The table covers 13 films that contain yttrium. Their surface energy, electron affinity and minimum direct gap were not measured but calculated, using PBEsol as implemented in CP2K.

| crystal | crystal structure | film | surface energy (J/m²) | electron affinity (eV) | minimum direct gap (eV) |
|---|---|---|---|---|---|
| Y2Si2O7(110) | C2/m | 5.4 Å | 1.2 | 2.52 | 3.7 |
| Y2ScAlN4(010) | C2/m | 4.9 Å | 2.5 | 2.74 | 0.6 |
| Y2TeO2(100) | I4/mmm | 3.9 Å | 1.0 | 3.13 | 1.3 |
| LaYS3(11-20) | P3m1 | 6.7 Å | 0.8 | 2.38 | 2.1 |
| RbYS2(11-20) | R-3m | 6.1 Å | 0.8 | 2.30 | 1.7 |
| YScInN3(100) | C2/m | 14.7 Å | 2.3 | 2.73 | 0.5 |
| YSc4N5(110) | C2/m | 9.1 Å | 2.6 | 2.94 | 0.8 |
| LaYO3(11-20) | P3m1 | 7.6 Å | 1.2 | 1.22 | 3.2 |
| YAl2N3(10-10) | P-3m1 | 13.4 Å | 2.5 | 2.09 | 0.2 |
| YCuSO(11-20) | R3m | 7.6 Å | 1.0 | 2.46 | 1.8 |
| Y2ScInN4(110) | P4mm | 9.5 Å | 1.0 | 2.49 | 1.1 |
| YAsO4(110) | I4_1/amd | 7.5 Å | 0.9 | 4.46 | 3.2 |
| LiYS2(11-20) | R-3m | 7.7 Å | 1.0 | 3.00 | 2.2 |

The largest electron affinity in the table belonged to YAsO4(110) (4.46 eV), the smallest to LaYO3(11-20) (1.22 eV). The table showed no evident trend linking the minimum direct gap to the electron affinity.